For 17 point defects in crystals that contain calcium, the maximum gap near the Fermi level and maximum atomic spin moment were calculated with HSE06@PBE using GPAW, and the results are collected in the following table. All structures had first been relaxed using PBE, and these calculations start from the relaxed geometries.

```
crystal	crystal structure	defect	max. gap near the Fermi level (eV)	max. spin moment of an atom (μB)
BaCaF4	R-3m	Lu-doped, cell of 24 atoms	6.891	0.03
CaAlF5	C2/c	F vacancy (site 1 of 3), cell of 27 atoms	6.278	0.15
Ca2NF	R-3m	Ca vacancy, cell of 27 atoms	1.839	0.18
Rb2CaSnCl6	R3	Ba-doped, cell of 30 atoms	2.680	0.24
CaS	R-3m	P-doped, +1.2% biaxial strain in the (111) plane, cell of 32 atoms	1.927	0.24
CaMoO4	I4_1/a	12.5% N	2.233	0.25
CaH2O2	–	12.5% F, sheet	5.543	0.26
Ca3PbF8	Pm-3m	S-doped, cell of 24 atoms	3.808	0.29
Ca3SiO5	R3m	Na-doped, cell of 27 atoms	3.079	0.30
CaRh2O4	spinel	6.25% F	1.161	0.31
SrCaF4	P4/mmm	Bi-doped, cell of 24 atoms	5.150	0.33
CaF2	Pnma	Bi-doped, cell of 24 atoms	4.782	0.33
CaMgF4	Cmmm	Sb-doped, cell of 24 atoms	2.989	0.34
CaClF	Pmmn	12.5% Se, +1.2% biaxial strain in the (100) plane	4.116	0.35
CaCdF4	Pmmn	Ag-doped, cell of 24 atoms	2.484	0.57
BaCaW2O8	I-4	Cl-doped, cell of 24 atoms	3.282	0.64
CaWO4	I4_1/a	H interstitial, cell of 25 atoms	3.735	0.67
```

No clear connection between the maximum atomic spin moment and the maximum gap near the Fermi level can be seen among these crystals. In this set, Lu-doped BaCaF4 stands at the top in maximum gap near the Fermi level, with 6.891 eV, and CaRh2O4 with 6.25% F at the bottom, with 1.161 eV.